# Gap between filled and empty levels and maximum shift of a host atom for a set of carbon interstitials

This table covers 9 carbon interstitials. The columns give gap between filled and empty levels and maximum shift of a host atom, calculated with PBE using GPAW 26.7.0.

<table>
<tr><th>crystal</th><th>crystal structure</th><th>defect</th><th>gap between filled and empty levels (eV)</th><th>max. shift of a host atom (Å)</th></tr>
<tr><td>BaTe</td><td>rock salt</td><td>C interstitial, cell of 33 atoms</td><td>0.889</td><td>0.43</td></tr>
<tr><td>PbCO4</td><td>I4_1md</td><td>C interstitial, cell of 25 atoms</td><td>0.409</td><td>1.88</td></tr>
<tr><td>SiSnC2</td><td>P3m1</td><td>C interstitial, cell of 37 atoms</td><td>0.240</td><td>0.72</td></tr>
<tr><td>Si4SnC5</td><td>R3m</td><td>C interstitial, cell of 31 atoms</td><td>0.191</td><td>0.74</td></tr>
<tr><td>ZrSiC2</td><td>R3m</td><td>C interstitial, cell of 29 atoms</td><td>0.182</td><td>0.54</td></tr>
<tr><td>TiSiC2</td><td>R3m</td><td>C interstitial, cell of 29 atoms</td><td>0.058</td><td>1.17</td></tr>
<tr><td>Ga4C3</td><td>R-3m</td><td>C interstitial, cell of 29 atoms</td><td>0.000</td><td>0.71</td></tr>
<tr><td>GeC</td><td>zinc blende</td><td>C interstitial, cell of 55 atoms</td><td>0.000</td><td>0.67</td></tr>
<tr><td>Si5SnC6</td><td>Cm</td><td>C interstitial, cell of 25 atoms</td><td>0.000</td><td>0.52</td></tr>
</table>

Between the gap between filled and empty levels and the maximum shift of a host atom, this table shows no clear connection.